**Computed maximum zone-centre phonon frequency without LO shift and density for crystals of space group P3m1**

We calculated the maximum zone-centre phonon frequency without LO shift and density of 10 crystals of space group P3m1 with PET-OMAD-S, using UPET, and list them in the following table. The mean atomic mass is taken from the formulas. It is not an output of the calculations. Whether each of these crystals can actually be made is not settled by such calculations, and some are known only in theory.

```
crystal,"max. phonon at Γ, no LO shift (cm⁻¹)",density (g/cm³),mean atomic mass (u)
Al2GaBN4,1099,4.1,24
Si4GeC5,893,3.8,25
MgZn2HgO4,589,6.7,52
Be5CdSe6,561,4.7,53
SiGe3,386,4.7,61
MgHg2O3,579,8.6,79
In3B3Sb5As,612,6.5,88
InBSb2,501,6.1,92
ZnCd3TeSe3,216,5.7,96
GaIn2Te2Se,126,6.7,106
```

In most cases, the higher the maximum zone-centre phonon frequency without LO shift, the lower the mean atomic mass. Exceptions exist. One is In3B3Sb5As, whose maximum zone-centre phonon frequency without LO shift of 612 cm⁻¹ is higher than the 561 cm⁻¹ of Be5CdSe6, while its mean atomic mass of 88 u is higher than the 53 u of Be5CdSe6. The mean maximum zone-centre phonon frequency without LO shift is 301 cm⁻¹ among the 3 crystals that contain selenium and 666 cm⁻¹ among the rest. Values of maximum zone-centre phonon frequency without LO shift range from 126 cm⁻¹ for GaIn2Te2Se to 1099 cm⁻¹ for Al2GaBN4.